Crystals that contain mercury: calculated formation energy, bulk modulus and elastic constant C11

The table below lists the formation energy, bulk modulus and elastic constant C11 of 12 crystals that contain mercury, all of which were calculated with MACE-MPA-0 in MACE.

```
crystal       structure  formation energy (eV/atom)  bulk modulus (GPa)  C11 (GPa)
Mn2NiHg3         P4/mmm                        0.27                  90      97.76
Hg4SeS3            P3m1                       -0.15                  45      64.67
Hg2SeS             P3m1                       -0.17                  43      59.29
CsHg2       cubic Laves                       -0.22                   7      11.28
CdHgSeS            P3m1                       -0.39                  43      60.85
CaHgGeSe3           P-6                       -0.59                  21      27.06
MgHg3S2O2          P3m1                       -0.60                  57      66.65
Zn5HgSe3S3         P3m1                       -0.64                  58      97.85
Zn3HgO4            P3m1                       -1.22                 108     144.18
ZnHgC2O6            R-3                       -1.34                 100     166.98
Ta2CuHgO6           R32                       -2.02                 135     204.89
Mg5HgO6          P4/mmm                       -2.30                 119     272.27
```

The elastic constant C11 ranges from 11.28 GPa for CsHg2 up to 272.27 GPa for Mg5HgO6. Looking across the table, the elastic constant C11 and the bulk modulus mostly move together, so that a higher elastic constant C11 usually comes with a higher bulk modulus. The comparison between Zn5HgSe3S3 and Mn2NiHg3 runs the other way. Although the elastic constant C11 of Zn5HgSe3S3 is higher, at 97.85 GPa against 97.76 GPa, its bulk modulus is lower, at 58 GPa against 90 GPa. The mean elastic constant C11 of the 5 crystals that contain oxygen is 170.99 GPa. The crystals that remain have a mean elastic constant C11 of 59.82 GPa.